Table of net spin moment per atom, degree of spin polarisation near the Fermi level, density and mean nearest-neighbour distance for crystals of two elements

For 11 crystals of two elements, the net spin moment per atom, degree of spin polarisation near the Fermi level, density and mean nearest-neighbour distance were calculated with PBEsol in VASP and collected in the table below.

| crystal | net moment per atom (μB) | degree of spin polarisation (%) | density (g/cm³) | mean nearest-neighbour distance (Å) |
|---|---|---|---|---|
| HoP (rock salt) | 1.937 | 97 | 7.6 | 2.773 |
| Co2Cu (P4/mmm) | 1.169 | 81 | 7.7 | 2.340 |
| CoPd (P4/mmm) | 1.115 | 76 | 10.8 | 2.612 |
| CoPd (Cmmm) | 1.082 | 72 | 10.8 | 2.521 |
| Co2Pd (CdI2 type) | 1.239 | 59 | 10.4 | 2.457 |
| MnMo (Cmmm) | 0.662 | 39 | 9.5 | 2.548 |
| GaFe (P2_13) | 0.919 | 39 | 8.3 | 2.379 |
| Fe3N (P6_322) | 1.455 | 35 | 7.8 | 1.877 |
| Ce3In (Cu3Au type) | 0.514 | 34 | 8.6 | 3.320 |
| Ti3Ru5 (Im-3m) | 0.180 | 14 | 9.6 | 2.631 |
| Ni3O (P6_322) | 0.238 | 4 | 8.0 | 1.933 |

A larger net spin moment per atom tended to go with a higher degree of spin polarisation near the Fermi level in this table. Fe3N and CoPd (Cmmm) did not fit this. The net spin moment per atom of Fe3N was larger (1.455 μB against 1.082 μB), but its degree of spin polarisation near the Fermi level, 35 %, was lower than the 72 % of CoPd (Cmmm). Of all entries, HoP had the largest net spin moment per atom, at 1.937 μB, and Ti3Ru5 the smallest, at 0.180 μB.